### Calculated density and band gap: crystals of space group Pnma that contain sulfur

The table below collects the density and band gap for 18 crystals of space group Pnma that contain sulfur, computed with r2SCAN in VASP.

| crystal | density (g/cm³) | band gap (eV) |
|---|---|---|
| InS | 5.204 | 0.00 |
| TlSbS3 | 5.630 | 0.00 |
| ZnSbS | 4.658 | 0.00 |
| ZnAsS | 4.217 | 0.00 |
| AuAsS | 7.402 | 0.00 |
| VS | 5.099 | 0.00 |
| ZnBiS | 6.159 | 0.00 |
| CuAsS | 4.899 | 0.00 |
| FeSb2S4 | 4.982 | 0.53 |
| TaCuS3 | 5.673 | 0.62 |
| NbTlS3 | 5.546 | 0.66 |
| TaTlS3 | 6.732 | 0.73 |
| Ca3GeS | 2.681 | 0.92 |
| Lu2S3 | 7.270 | 1.02 |
| BaZrS3 | 4.289 | 1.35 |
| AgSbS2 | 5.120 | 1.47 |
| BaHfS3 | 5.577 | 1.57 |
| CsCSN | 2.977 | 4.77 |

There is no obvious connection in this table between the band gap of a crystal and its density.